Calculations with PBE0 in VASP provided the band gaps of 9 crystals of space group Cm that contain sulfur, which are presented in the following table. The geometries were taken from an earlier relaxation with PBE. Unlike the other columns, the mean atomic mass is not a result of the calculations but is obtained from the formula of each crystal.

| crystal | band gap (eV) | mean atomic mass (u) |
|---|---|---|
| Pb6Se5S | 2.368 | 139.18 |
| Cd7Te4Se2S | 1.782 | 106.23 |
| Zn3Hg2Te2Se2S | 0.637 | 104.25 |
| Zn3PbTe2SeS | 2.306 | 96.20 |
| Cd6Se5S | 2.187 | 91.78 |
| Zn3CdTe2SeS | 2.204 | 84.35 |
| Zn6Se5S | 3.057 | 68.27 |
| K6BiSbS8 | 2.989 | 51.36 |
| Mg6Se5S | 4.274 | 47.73 |

The data suggest an inverse tendency: where the mean atomic mass is higher, the band gap is usually smaller. An exception is Pb6Se5S. Its mean atomic mass (139.18 u) is higher than that of Cd6Se5S (91.78 u), yet its band gap, 2.368 eV, is larger than the 2.187 eV of Cd6Se5S. Taking separately the 4 crystals that contain tellurium, one finds a mean band gap of 1.732 eV for them and of 2.975 eV for the rest. Of all entries, Mg6Se5S has the largest band gap and Zn3Hg2Te2Se2S the smallest band gap, at 4.274 eV and 0.637 eV respectively.